## Work function and density of states near the Fermi level of films that contain aluminium

For 19 films that contain aluminium, the work function and density of states near the Fermi level were calculated at the LDA level in SIESTA 5.4.2. The results are tabulated below. The structures were not relaxed in these runs. They had been relaxed earlier with PBEsol.

| crystal | crystal structure | film | work function (eV) | DOS within 0.2 eV of the Fermi level (states/eV per atom) |
|---|---|---|---|---|
| Al2NiRu(110) | P4/mmm | 8.4 Å | 4.90 | 0.541 |
| Mn2Al3B10(10-11) | – | 10 Å, Mn at the surface | 4.90 | 0.341 |
| Al2CoIr(110) | Heusler | 8.3 Å | 5.02 | 0.631 |
| Al5Cu(100) | Cmmm | 5.9 Å | 4.43 | 0.438 |
| Al2NiPt(100) | Pmn2_1 | 8.2 Å | 4.77 | 0.417 |
| SrAlGa(11-20) | P-6m2 | 10.9 Å | 3.40 | 0.869 |
| MgAl2Cu(001) | Cmcm | 3.6 Å | 3.97 | 0.819 |
| Mn2AlW(110) | Heusler | 8.3 Å | 4.81 | 0.885 |
| ZrAlCu2(110) | Heusler | 8.7 Å | 4.27 | 0.484 |
| MgAl4(010) | P-1 | 18.8 Å | 4.03 | 0.404 |
| Al5Co2NiIr2(110) | – | 8 Å, Al at the surface | 4.40 | 0.605 |
| Zr2ZnAl2Ni(010) | C2/m | 7.6 Å | 3.87 | 0.916 |
| Al2CoRu(110) | P4/mmm | 8.2 Å | 4.86 | 1.000 |
| AlCu(110) | P4/mmm | 7.9 Å | 4.58 | 0.469 |
| CaAl2Si2(11-20) | P-3m1 | 6.2 Å | 4.10 | 0.294 |
| TiAl3(100) | I4/mmm | 7.6 Å | 4.22 | 0.746 |
| AlFe3(110) | Fm-3m | 4.0 Å | 4.68 | 0.890 |
| AlPt(110) | P4/mmm | 4.5 Å | 5.17 | 0.390 |
| MgAl2(0001) | CdI2 type | 14.3 Å | 4.05 | 0.405 |

Sorting the entries by work function did not bring any order into the density of states near the Fermi level.